## Calculated volume per atom and density for elemental crystals

Calculated with RPBE in VASP, the volume per atom and density of 10 elemental crystals are collected in the table below.

\begin{tabular}{lrrr}
\hline
crystal & structure & volume per atom (Å³) & density (g/cm³) \\
\hline
V & hcp & 14.23 & 5.95 \\
Zr & bcc & 23.45 & 6.46 \\
Sc & fcc & 25.84 & 2.89 \\
P & P6\_3/mmc & 14.88 & 3.46 \\
In & diamond & 40.52 & 4.71 \\
In & I4/mmm & 28.75 & 6.63 \\
Si & Ia-3 & 18.71 & 2.49 \\
Sc & P6/mmm & 25.55 & 2.92 \\
Ge & Pm-3m & 20.49 & 5.89 \\
Ru & bcc & 14.45 & 11.62 \\
\hline
\end{tabular}

In this table, the volume per atom and the density show no clear relation. Mean atomic mass in u, divided by volume per atom in Å³ and multiplied by 1.6605, gives the density in g/cm³. With almost equal volumes per atom of 14.23 Å³ and 14.45 Å³, the crystals V and Ru still differ in density, at 5.95 g/cm³ and 11.62 g/cm³. Of all entries, Ru reaches the highest density (11.62 g/cm³) and Si the lowest (2.49 g/cm³).